## Overview of crystals of 5 elements with calculated mean nearest-neighbour distance, shear modulus, Debye temperature and formation energy

We calculate the mean nearest-neighbour distance, shear modulus, Debye temperature and formation energy of 17 crystals of 5 elements with MACE-MPA-0, using MACE, and collect the values in the table below.

\begin{tabular}{lrrrr}
\hline
crystal & mean nearest-neighbour distance (Å) & shear modulus (GPa) & elastic Debye temperature (K) & formation energy (eV/atom) \\
\hline
Si2GeSnPbC3 (Pm) & 2.0384 & 41.48 & 338.4 & 0.54 \\
Al2Ga3InSb4As2 (C2) & 2.7499 & 15.81 & 189.7 & 0.03 \\
AlGaIn2Sb2As2 (Fmm2) & 2.6071 & 22.32 & 226.3 & -0.20 \\
AlIn3SbAsP2 (Cm) & 2.5288 & 25.42 & 255.7 & -0.24 \\
CdCu2SnSe3S (Cm) & 2.4189 & 18.32 & 213.7 & -0.39 \\
Ni2PdPtSi3Ge (Pm) & 2.3458 & 67.06 & 386.9 & -0.52 \\
MgZnCd2TeSe3 (P1) & 2.5873 & 16.24 & 198.9 & -0.74 \\
Si2GePbN4O2 (P1) & 1.7445 & 43.71 & 407.4 & -0.87 \\
YScAlInN4 (Cm) & 2.1272 & 77.79 & 536.7 & -1.05 \\
MgZnH4Se2O10 (P-1) & 1.4899 & 24.10 & 396.5 & -1.32 \\
La3Y3TaNbSe14 (P1) & 2.7014 & 17.19 & 191.4 & -1.47 \\
GaCuSiSnO6 (R3) & 1.8880 & 65.47 & 506.8 & -1.81 \\
MgTiGeSnO6 (R3) & 2.0137 & 50.51 & 463.9 & -2.24 \\
LaTiAlPbO6 (P4\_2/mmc) & 2.1001 & 101.13 & 542.8 & -2.91 \\
ZrHfTiSiO8 (I-4m2) & 1.8004 & 68.69 & 517.5 & -3.31 \\
LuYSc2Ta4O16 (C2) & 1.9648 & 60.54 & 408.3 & -3.36 \\
Ba4Zr2HfTiO12 (I4/mmm) & 2.2330 & 90.72 & 504.6 & -3.37 \\
\hline
\end{tabular}

LaTiAlPbO6 has the highest shear modulus in the table, at 101.13 GPa, and Al2Ga3InSb4As2 the lowest, at 15.81 GPa. Ranking the crystals by shear modulus and by Debye temperature gives broadly similar orders, with a higher shear modulus usually meaning a higher Debye temperature.

The tendency does not hold between Ni2PdPtSi3Ge and MgTiGeSnO6: the shear modulus is 67.06 GPa for Ni2PdPtSi3Ge and 50.51 GPa for MgTiGeSnO6, but the Debye temperature is 386.9 K for Ni2PdPtSi3Ge and 463.9 K for MgTiGeSnO6, so Ni2PdPtSi3Ge has the lower Debye temperature. The comparison of Si2GeSnPbC3 with MgZnH4Se2O10 gives another counterexample. Although Si2GeSnPbC3 has the higher shear modulus of the two (41.48 GPa against 24.10 GPa), its Debye temperature is lower than that of MgZnH4Se2O10, at 338.4 K against 396.5 K. Among the 4 crystals that contain titanium, the mean shear modulus is 77.76 GPa, against 38.11 GPa for all other entries.